Computed Poisson's ratio and bulk modulus: crystals that contain gallium

For 7 crystals that contain gallium, the Poisson's ratio and bulk modulus were calculated with PET-OMat-S. The calculations were run in UPET, and the results are collected in the table.

```json
[
  {"crystal": "Sc2GaN3", "structure": "Immm", "Poisson's ratio": 0.26, "bulk modulus (GPa)": 194},
  {"crystal": "CaLiGa", "structure": "P-6m2", "Poisson's ratio": 0.27, "bulk modulus (GPa)": 26},
  {"crystal": "AlGaIn2Sb3As", "structure": "Cm", "Poisson's ratio": 0.27, "bulk modulus (GPa)": 44},
  {"crystal": "ScAl2Ga2InN6", "structure": "Cm", "Poisson's ratio": 0.29, "bulk modulus (GPa)": 156},
  {"crystal": "Al3GaS6", "structure": "R3", "Poisson's ratio": 0.29, "bulk modulus (GPa)": 92},
  {"crystal": "YAlGaN3", "structure": "Cc", "Poisson's ratio": 0.30, "bulk modulus (GPa)": 154},
  {"crystal": "LiGa2Ir", "structure": "Heusler", "Poisson's ratio": 0.37, "bulk modulus (GPa)": 124}
]
```

Between bulk modulus and Poisson's ratio, no clear connection can be made out for these crystals. Among the listed crystals, the Poisson's ratio is highest for LiGa2Ir, at 0.37, and lowest for Sc2GaN3, at 0.26.